**Computed longitudinal speed of sound and Debye temperature of crystals that contain oxygen**

We ran SG4 calculations in VASP 6.6.1 on 14 crystals that contain oxygen, and the table shows the resulting longitudinal speed of sound and Debye temperature. Note on the columns: the mean atomic mass follows from the formula alone and does not depend on the calculations.

```
crystal                    mean atomic mass (u)  longitudinal speed of sound (km/s)  elastic Debye temperature (K)
Ba2Cu2O3 (C2/m)                            64.2                               3.723                            224
AlIn3O4 (Amm2)                             54.4                               4.820                            270
SnO2 (I4_1/amd)                            50.2                               5.995                            402
TeO3 (R-3c)                                43.9                               6.104                            579
BaGeO3 (cubic perovskite)                  51.6                               6.643                            582
SnO2 (rutile)                              50.2                               6.691                            517
Ba2ZrTiO6 (Fm-3m)                          51.0                               7.015                            566
SrGeO3 (cubic perovskite)                  41.6                               7.442                            665
ReO3 (ReO3 type)                           58.6                               7.718                            594
Mg2AlGa3O8 (R-3m)                          29.5                               7.754                            633
Ca2MgO3 (P-3m1)                            25.4                               8.151                            688
MgAlGaO4 (Imma)                            26.4                               8.265                            689
Mg2Al3GaO8 (R-3m)                          23.4                               8.841                            751
MgAl2O4 (spinel)                           20.3                               9.523                            823
```

Crystals with a higher Debye temperature mostly have a higher longitudinal speed of sound as well, although the trend is not strict. TeO3 and SnO2 (rutile) break the pattern: TeO3 has the higher Debye temperature of the two (579 K versus 517 K), and still its longitudinal speed of sound (6.104 km/s) is lower than that of SnO2 (rutile) (6.691 km/s). The same happens with BaGeO3 and Ba2ZrTiO6: although the Debye temperature of BaGeO3 is higher (582 K compared with 566 K), the longitudinal speed of sound of BaGeO3 is lower, at 6.643 km/s against 7.015 km/s for Ba2ZrTiO6. MgAl2O4 shows the highest longitudinal speed of sound in this set, 9.523 km/s, and Ba2Cu2O3 the lowest, 3.723 km/s.